Below you find the outward shift of the neighbours, maximum shift of a host atom and defect formation energy of 9 gallium vacancies. None of these values were measured. They were calculated with PET-OMat-S+D3(BJ) in UPET.

| crystal | crystal structure | defect | mean outward shift of neighbours (Å) | max. shift of a host atom (Å) | defect formation energy (eV) |
|---|---|---|---|---|---|
| GaAlAs2 | P3m1 | Ga vacancy (site 1 of 3), cell of 35 atoms | −0.2 | 0.328 | 3.2 |
| GaSBr | Pmmn | Ga vacancy, cell of 23 atoms | 0.1 | 1.156 | 3.2 |
| GaIn2P3 | P3m1 | Ga vacancy, cell of 23 atoms | −0.2 | 0.554 | 4.1 |
| Ga3As2P | P3m1 | Ga vacancy (next to 1 As and 3 P), +0.5% biaxial strain in the (0001) plane, cell of 23 atoms | −0.1 | 0.411 | 3.8 |
| AlGa2In3P6 | P3m1 | Ga vacancy (site 1 of 2), cell of 35 atoms | −0.1 | 0.280 | 4.5 |
| GaP | wurtzite | Ga vacancy, −1.5% biaxial strain in the (0001) plane, cell of 35 atoms | −0.2 | 0.247 | 3.5 |
| Al2Ga3In3N8 | Cm | Ga vacancy (site 2 of 3), cell of 31 atoms | 0.2 | 0.263 | 7.0 |
| GaSe | P6_3mc | Ga vacancy (site 3 of 4), cell of 47 atoms | −0.6 | 1.228 | 2.5 |
| Ga5As4P | R3m | Ga vacancy (site 2 of 5), cell of 29 atoms | −0.3 | 0.349 | 3.0 |

The defect formation energy and the outward shift of the neighbours tend to move together. Where the defect formation energy is higher, the outward shift of the neighbours is usually larger too. A few crystals may not follow this. Not every crystal follows this trend. Compare the Ga vacancy in GaIn2P3 with the Ga vacancy in GaSBr. The Ga vacancy in GaIn2P3 has the higher defect formation energy of the two, 4.1 eV against 3.2 eV. Yet its outward shift of the neighbours is smaller, −0.2 Å against 0.1 Å. Some crystals contain indium. There are 3 of them. On average, their defect formation energy is 5.2 eV. For the others, the average is 3.2 eV. Let us start with the defect formation energy. The Ga vacancy in Al2Ga3In3N8 has the highest defect formation energy in the table, at 7.0 eV. The Ga vacancy in GaSe has the lowest, at 2.5 eV. The defects are neutral. Their energies refer to exchanging atoms with the pure elements.